**Surface energy and mean nearest-neighbour distance of films with (110) faces**

We calculate the surface energy and mean nearest-neighbour distance of 15 films with (110) faces with PET-OMAD-S in UPET and collect the values in the table below.

| crystal | crystal structure | film | surface energy (J/m²) | mean nearest-neighbour distance (Å) |
|---|---|---|---|---|
| W3Mo2(110) | C2/m | 8.4 Å | 3.5 | 2.60 |
| AlSb(110) | zinc blende | 13.1 Å | 0.6 | 2.65 |
| CdS(110) | zinc blende | 8.4 Å | 0.4 | 2.47 |
| TiSnSe4(110) | Imma | 5.2 Å | 0.3 | 2.47 |
| TiIn(110) | P4/mmm | 8.4 Å | 1.3 | 2.89 |
| AlAs(110) | zinc blende | 10.1 Å | 0.8 | 2.44 |
| ScAlN2(110) | P4/mmm | 4.3 Å | 1.2 | 2.04 |
| MoSiGe(110) | I4mm | 11.5 Å | 1.9 | 2.57 |
| MgZnO2(110) | P4/mmm | 10.6 Å | 0.8 | 2.11 |
| TiPtGe(110) | half-Heusler | 8.4 Å | 2.0 | 2.50 |
| BP(110) | zinc blende | 9.6 Å | 2.2 | 1.92 |
| LiGa2Ru(110) | Heusler | 10.7 Å | 1.1 | 2.54 |
| InN(110) | zinc blende | 5.3 Å | 1.5 | 2.09 |
| Nb(110) | bcc | 6.9 Å | 2.1 | 2.76 |
| Cs2PtBr6(110) | Fm-3m | 11.7 Å | 0.1 | 2.74 |

Of all entries, TiIn(110) reaches the largest mean nearest-neighbour distance (2.89 Å), while BP(110) stays at the smallest (1.92 Å). Across these crystals, the surface energy does not follow the mean nearest-neighbour distance in any clear way.